**Numerical results for point defects in crystals that contain cadmium: maximum shift of a host atom and outward shift of the neighbours**

For 11 point defects in crystals that contain cadmium, the maximum shift of a host atom and outward shift of the neighbours were calculated with Stillinger-Weber, using LAMMPS 22 Jul 2025, and are listed below.

| crystal | crystal structure | defect | max. shift of a host atom (Å) | mean outward shift of neighbours (Å) |
|---|---|---|---|---|
| Zn3Cd2SeS4 | R3m | Zn-on-Cd antisite (next to 3 S and 1 Se), cell of 30 atoms | 0.12 | −0.12 |
| ZnCd5Te3Se3 | Cm | Se-on-Te antisite (next to 3 Cd and 1 Zn), cell of 36 atoms | 0.16 | −0.12 |
| Zn5CdSe3S3 | P3m1 | S-on-Se antisite (next to 3 Cd and 1 Zn), cell of 36 atoms | 0.07 | −0.07 |
| Cd3Hg3Se4S2 | P3m1 | Hg vacancy (site 2 of 3), cell of 35 atoms | 0.60 | −0.55 |
| Cd3HgTe2SeS | Cm | Se vacancy, cell of 31 atoms | 1.63 | −0.45 |
| ZnCdTeSe | Cm | Zn-on-Cd antisite (site 2 of 3), cell of 24 atoms | 0.12 | −0.10 |
| Cd3Se2S | Cm | Cd vacancy (site 4 of 6), cell of 35 atoms | 0.48 | −0.31 |
| HgCdTe2 | Cm | Cd vacancy (site 1 of 3), cell of 35 atoms | 0.59 | −0.58 |
| Cd4Se3S | Cm | Cd vacancy (site 1 of 4), cell of 31 atoms | 0.05 | 0.01 |
| Zn4CdSeS4 | R3m | Cd-on-Zn antisite (site 3 of 4), cell of 30 atoms | 0.15 | 0.13 |
| CdZnS2 | P3m1 | Cd vacancy (site 3 of 3), cell of 35 atoms | 0.53 | −0.46 |

In the table, the outward shift of the neighbours of the Cd-on-Zn antisite in Zn4CdSeS4 (0.13 Å) is the largest, and that of the Cd vacancy in HgCdTe2 (−0.58 Å) the smallest. The maximum shift of a host atom and the outward shift of the neighbours tend to move in opposite directions: where the maximum shift of a host atom is larger, the outward shift of the neighbours is mostly smaller. The Se vacancy in Cd3HgTe2SeS and the Cd vacancy in HgCdTe2 depart from this tendency. The maximum shift of a host atom of the Se vacancy in Cd3HgTe2SeS is larger (1.63 Å against 0.59 Å), but its outward shift of the neighbours is larger (−0.45 Å against −0.58 Å).